### Table of lattice parameter c and bulk modulus for crystals of the WC type

This file holds lattice parameter c and bulk modulus for 17 crystals of the WC type. The values come from PET-MAD-S 1.6 calculations run in UPET.

| crystal | c (Å) | bulk modulus (GPa) |
|---|---|---|
| AuPt | 4.874 | 175.2 |
| TaN | 2.870 | 261.4 |
| HfS | 3.435 | 147.4 |
| NbP | 3.353 | 169.1 |
| CrN | 2.587 | 267.6 |
| VN | 2.640 | 298.4 |
| TaP | 3.318 | 163.5 |
| MoP | 3.196 | 196.2 |
| AlAg | 4.471 | 91.8 |
| WN | 2.884 | 350.4 |
| AuRu | 4.583 | 209.2 |
| SrLa | 6.517 | 15.8 |
| MoN | 2.854 | 261.0 |
| TaC | 2.854 | 220.7 |
| CuIr | 4.259 | 221.7 |
| GaP | 3.077 | 88.4 |
| LuMg | 5.467 | 41.1 |

The highest bulk modulus belongs to WN (350.4 GPa). The lowest bulk modulus belongs to SrLa (15.8 GPa). Sorting by lattice parameter c roughly reverses the order by bulk modulus. Crystals with a larger lattice parameter c mostly have a lower bulk modulus. Compare AuRu and GaP. AuRu has the larger lattice parameter c, 4.583 Å against 3.077 Å. But its bulk modulus is higher, 209.2 GPa against 88.4 GPa. Going down the group for one element, the bulk modulus changes direction along the way: CrN 267.6 GPa, MoN 261.0 GPa, WN 350.4 GPa. The 5 crystals that contain nitrogen have a mean bulk modulus of 287.8 GPa. The others have a mean of 145.0 GPa.